**Crystals of space group Fm-3m: calculated minimum direct gap and maximum zone-centre phonon frequency without LO shift**

Calculations were carried out with VASP 6.6.1 at the PBE level for 17 crystals of space group Fm-3m. The minimum direct gap and maximum zone-centre phonon frequency without LO shift obtained are listed below.

```
crystal,minimum direct gap (eV),"max. phonon at Γ, no LO shift (cm⁻¹)"
Cs2NaLuCl6,5.325,275.25
Cs2HfCl6,4.254,315.47
Ca2ZrHfO6,3.474,872.54
Cs2ScAgCl6,3.345,276.95
Cs2LiLaI6,3.014,165.18
CaPb2TeO6,2.462,748.80
Ca2ZrTiO6,2.421,858.90
Na2SnCl6,2.338,304.24
Cs2AgAsCl6,2.321,248.28
Ba2YBiO6,1.961,680.28
K2PtCl6,1.780,328.11
LiLaSn2O6,1.401,824.04
Ag2SeBr6,0.992,218.15
FePb2H6,0.836,1605.31
K3Sb,0.663,112.18
Sr6BiAsN2,0.365,382.30
Cs2SnI6,0.263,149.97
```

Among the crystals listed, the minimum direct gap is largest for Cs2NaLuCl6, at 5.325 eV, and smallest for Cs2SnI6, at 0.263 eV. The maximum zone-centre phonon frequency without LO shift and the minimum direct gap appear to be unrelated within this set. For the 6 entries that contain chlorine, the minimum direct gap averages 3.227 eV. The remaining entries average 1.623 eV.